## Crystals of space group Pnnm: lattice parameter c and volume per atom

We calculated lattice parameter c and volume per atom for 13 crystals of space group Pnnm. The method was WC. The program was SIESTA. The results are listed below.

```
crystal  c (Å)  volume per atom (Å³)
CrB4      2.84                   7.3
Ti2CN     2.97                   9.8
RuAs2     2.99                  17.0
OsAs2     3.03                  17.2
CoAs2     3.09                  15.4
Hf2CN     3.18                  11.9
MoSb2     3.21                  23.5
Zr2CN     3.22                  12.4
NiAs2     3.53                  16.4
FeTe2     3.86                  21.1
InS       3.98                  23.0
NiCuSn2   4.01                  17.5
CuAuSn2   4.33                  20.7
```

A larger volume per atom tends to go with a larger lattice parameter c. OsAs2 and Zr2CN run against this tendency. The volume per atom of OsAs2 is larger, at 17.2 Å³ against 12.4 Å³. Yet its lattice parameter c is smaller, at 3.03 Å against 3.22 Å.